Crystals that contain aluminium and their calculated mean nearest-neighbour distance and formation energy

For 12 crystals that contain aluminium, the mean nearest-neighbour distance and formation energy were computed at the r2SCAN level with GPAW. The results are collected in the table.

```
crystal         structure  mean nearest-neighbour distance (Å)  formation energy (eV/atom)
Al3Ge            P6_3/mmc                                 2.83                       0.185
Al2SbP             P4/mmm                                 2.70                      -0.009
TaAlCo6             P-6m2                                 2.49                      -0.060
TaAl10W              P312                                 2.75                      -0.192
Al5InSb2As4            Pm                                 2.52                      -0.442
Al2InAs2N           I-4m2                                 2.26                      -0.471
Al2GaCd3As3Se3         Cm                                 2.49                      -0.642
Al4Cu2AsPSe4         C222                                 2.40                      -0.725
AlGa5N6              P3m1                                 1.94                      -0.775
AlGaS3                 Cc                                 2.24                      -1.048
AlAgO2             Pna2_1                                 1.91                      -2.071
SrZrAl2O6           I-42m                                 1.98                      -3.276
```

The mean nearest-neighbour distance is mostly larger where the formation energy is higher. An exception is formed by TaAlCo6 and Al5InSb2As4: the formation energy of TaAlCo6 (-0.060 eV/atom) is higher than that of Al5InSb2As4 (-0.442 eV/atom), yet its mean nearest-neighbour distance (2.49 Å) is smaller than that of Al5InSb2As4 (2.52 Å). The mean nearest-neighbour distance ranges from 1.91 Å for AlAgO2 to 2.83 Å for Al3Ge.